This page collects the density of states near the Fermi level and mean nearest-neighbour distance of 10 crystals of two elements, as calculated with PBEsol in VASP 6.6.1.

| crystal | structure | DOS within 0.2 eV of the Fermi level (states/eV per atom) | mean nearest-neighbour distance (Å) |
|---|---|---|---|
| Pt2Si3 | P6_3/mmc | 0.3 | 2.456 |
| Ti3Fe5 | Im-3m | 0.7 | 2.492 |
| InNi2 | P6_3/mmc | 0.7 | 2.497 |
| Li2Pd | P6/mmm | 0.2 | 2.502 |
| ZnPt | NiAs type | 0.3 | 2.554 |
| Al2Cu | Pmmm | 0.3 | 2.644 |
| VMo3 | Immm | 0.5 | 2.672 |
| AgMo7 | Im-3m | 0.9 | 2.718 |
| NbW2 | cubic Laves | 1.1 | 2.782 |
| Sb2Se3 | R-3m | 0.2 | 2.845 |

The mean nearest-neighbour distance ranges from 2.456 Å for Pt2Si3 up to 2.845 Å for Sb2Se3. We see no consistent pattern between the mean nearest-neighbour distance and the density of states near the Fermi level among these entries. The mean nearest-neighbour distance of Ti3Fe5 and of Li2Pd is nearly identical, at 2.492 Å and 2.502 Å, yet the density of states near the Fermi level is 0.7 states/eV per atom for Ti3Fe5 and 0.2 states/eV per atom for Li2Pd.